Density of states near the Fermi level, volume per atom and net spin moment per atom in a set of crystals of three elements

We calculated the density of states near the Fermi level, volume per atom and net spin moment per atom of 8 crystals of three elements with r2SCAN+rVV10, using the unnamed plane-wave code. The table shows the results.

| crystal | structure | DOS within 0.2 eV of the Fermi level (states/eV per atom) | volume per atom (Å³) | net moment per atom (μB) |
|---|---|---|---|---|
| Li2TmIn | Heusler | 2.215 | 20.19 | 0.405 |
| CrCuBr4 | P2/m | 0.534 | 24.21 | 0.500 |
| MnNi4Ge3 | Im-3m | 0.385 | 12.09 | 0.558 |
| Cr2AlN | P6_3/mmc | 0.456 | 11.48 | 1.121 |
| AlFeCo2 | Heusler | 0.273 | 11.24 | 1.256 |
| Fe2CoPt | Immm | 0.598 | 12.56 | 2.070 |
| Fe4Co3Pt | Im-3m | 0.760 | 12.12 | 2.301 |
| MnFe4Co3 | Im-3m | 0.421 | 11.43 | 2.412 |

The density of states near the Fermi level and the volume per atom tend to rise together: a higher density of states near the Fermi level usually goes with a larger volume per atom. The tendency does not hold for Fe4Co3Pt and CrCuBr4. Although the density of states near the Fermi level of Fe4Co3Pt is higher (0.760 states/eV per atom against 0.534 states/eV per atom), its volume per atom is smaller (12.12 Å³ against 24.21 Å³). Li2TmIn has the highest density of states near the Fermi level in the table, 2.215 states/eV per atom, and AlFeCo2 has the lowest, 0.273 states/eV per atom.